**Crystals that contain oxygen, calculated maximum zone-centre phonon frequency without LO shift, minimum optical phonon frequency and mean nearest-neighbour distance**

Table lists 16 crystals that contain oxygen with maximum zone-centre phonon frequency without LO shift, minimum optical phonon frequency and mean nearest-neighbour distance, calculated with SevenNet-0+D3(BJ) in SevenNet 0.13.0. The mean atomic mass needs no calculation and is given from the formula.

```
crystal             max. phonon at Γ, no LO shift (cm⁻¹)  min. optical phonon at Γ (cm⁻¹)  mean atomic mass (u)  mean nearest-neighbour distance (Å)
CsLiMn3O6 (C2)                                    560.99                          -123.55                  36.4                               2.0274
HfSiO4 (I4_1/a)                                   850.93                           137.22                  45.1                               1.7392
YAlO3 (Imma)                                      759.06                           110.36                  32.8                               1.9640
TiSnO4 (Cmmm)                                     748.11                            56.93                  38.4                               1.9898
ZrCuMoO6 (P4_2nm)                                 762.17                           -69.81                  38.5                               1.9728
KNbSb2O6 (P4mm)                                   835.89                          -149.21                  47.2                               2.0876
LiNbO3 (R-3)                                      764.20                           153.98                  29.6                               1.9487
Sr2OF2 (Cmmm)                                     486.26                           -62.99                  45.8                               2.4715
Cs3Na3Br2O2 (Fmmm)                                370.92                           -49.76                  66.0                               2.7490
RbLiMn3O6 (C2)                                    572.03                          -149.92                  32.1                               2.0181
LaLuO3 (R-3c)                                     650.31                          -114.14                  72.4                               2.2127
Ca2Cl2O (Cmmm)                                    453.32                           -56.16                  33.4                               2.5588
Ba2TaBiO6 (R-3)                                   758.07                            27.97                  76.1                               2.1880
HfTiPb2O6 (P4/mmm)                                737.89                          -196.58                  73.7                               2.1610
MgSn5O6 (P4mm)                                    590.20                            10.53                  59.5                               2.1774
HfCd2SnO6 (C2/m)                                  733.36                           -47.32                  61.8                               2.0978
```

In most rows a higher maximum zone-centre phonon frequency without LO shift goes with a smaller mean nearest-neighbour distance. Counterexample: maximum zone-centre phonon frequency without LO shift of Ba2TaBiO6 is higher than that of RbLiMn3O6 (758.07 cm⁻¹, 572.03 cm⁻¹), yet the mean nearest-neighbour distance of Ba2TaBiO6 is larger (2.1880 Å, 2.0181 Å).

Crystals that contain hafnium: 3, mean maximum zone-centre phonon frequency without LO shift 774.06 cm⁻¹. All others: mean 639.35 cm⁻¹. Range of maximum zone-centre phonon frequency without LO shift: from 370.92 cm⁻¹ for Cs3Na3Br2O2 to 850.93 cm⁻¹ for HfSiO4. In the table below, a negative phonon frequency stands for an imaginary one. Where such a value appears, the structure is not stable as given. Whether every crystal listed here can be synthesized is not settled by calculations of this kind, and some are known only on paper.